Below are the outward shift of the neighbours and defect formation energy of 16 oxygen vacancies, obtained from SevenNet-0 calculations in SevenNet.

```json
[
  {"crystal": "MgIr2O4", "crystal structure": "spinel", "defect": "O vacancy, cell of 27 atoms", "mean outward shift of neighbours (Å)": -0.474, "defect formation energy (eV)": 0.54},
  {"crystal": "NbO2", "crystal structure": "I4_1/a", "defect": "O vacancy (site 2 of 2), cell of 23 atoms", "mean outward shift of neighbours (Å)": 0.061, "defect formation energy (eV)": 1.53},
  {"crystal": "MgO", "crystal structure": "rock salt", "defect": "O vacancy, cell of 53 atoms", "mean outward shift of neighbours (Å)": 0.037, "defect formation energy (eV)": 1.99},
  {"crystal": "Ba3HfPb2O9", "crystal structure": "P4/mmm", "defect": "O vacancy (site 4 of 4), cell of 29 atoms", "mean outward shift of neighbours (Å)": 0.168, "defect formation energy (eV)": 2.85},
  {"crystal": "Cd2SnO4", "crystal structure": "Pbam", "defect": "O vacancy (5-fold site), cell of 27 atoms", "mean outward shift of neighbours (Å)": 0.011, "defect formation energy (eV)": 3.47},
  {"crystal": "BaSb2O6", "crystal structure": "P-31m", "defect": "O vacancy, cell of 26 atoms", "mean outward shift of neighbours (Å)": -0.040, "defect formation energy (eV)": 4.21},
  {"crystal": "ZnO", "crystal structure": "rock salt", "defect": "O vacancy, cell of 53 atoms", "mean outward shift of neighbours (Å)": -0.075, "defect formation energy (eV)": 4.49},
  {"crystal": "HfTi3O8", "crystal structure": "Cmmm", "defect": "O vacancy (site 1 of 3), cell of 23 atoms", "mean outward shift of neighbours (Å)": 0.294, "defect formation energy (eV)": 4.59},
  {"crystal": "Si3GeO8", "crystal structure": "Pmmm", "defect": "O vacancy (site 3 of 4), cell of 35 atoms", "mean outward shift of neighbours (Å)": -0.168, "defect formation energy (eV)": 4.82},
  {"crystal": "CuScO2", "crystal structure": "R-3m", "defect": "O vacancy, cell of 27 atoms", "mean outward shift of neighbours (Å)": -0.099, "defect formation energy (eV)": 4.97},
  {"crystal": "BaZr2PbO6", "crystal structure": "Pmm2", "defect": "O vacancy (2-fold site), cell of 29 atoms", "mean outward shift of neighbours (Å)": 0.053, "defect formation energy (eV)": 5.15},
  {"crystal": "AlGa3O6", "crystal structure": "Cm", "defect": "O vacancy (site 6 of 6), cell of 29 atoms", "mean outward shift of neighbours (Å)": -0.001, "defect formation energy (eV)": 5.17},
  {"crystal": "Y2BiO2", "crystal structure": "I4/mmm", "defect": "O vacancy, cell of 24 atoms", "mean outward shift of neighbours (Å)": 0.210, "defect formation energy (eV)": 5.62},
  {"crystal": "Sc2TiSiO7", "crystal structure": "Cm", "defect": "O vacancy (site 3 of 5), cell of 32 atoms", "mean outward shift of neighbours (Å)": -0.269, "defect formation energy (eV)": 5.88},
  {"crystal": "Mg5Zn2O7", "crystal structure": "C2/m", "defect": "O vacancy (next to 4 Mg and 2 Zn), cell of 41 atoms", "mean outward shift of neighbours (Å)": -0.062, "defect formation energy (eV)": 5.90},
  {"crystal": "ZrO2", "crystal structure": "Pca2_1", "defect": "O vacancy (3-fold site), cell of 23 atoms", "mean outward shift of neighbours (Å)": 0.048, "defect formation energy (eV)": 6.15}
]
```

The O vacancy in ZrO2 has the highest defect formation energy in the table, at 6.15 eV, and the O vacancy in MgIr2O4 the lowest, at 0.54 eV. Ranked by defect formation energy, the crystals show no orderly sequence in outward shift of the neighbours.

Energies are for neutral defects, with the pure elements as the source and sink of exchanged atoms.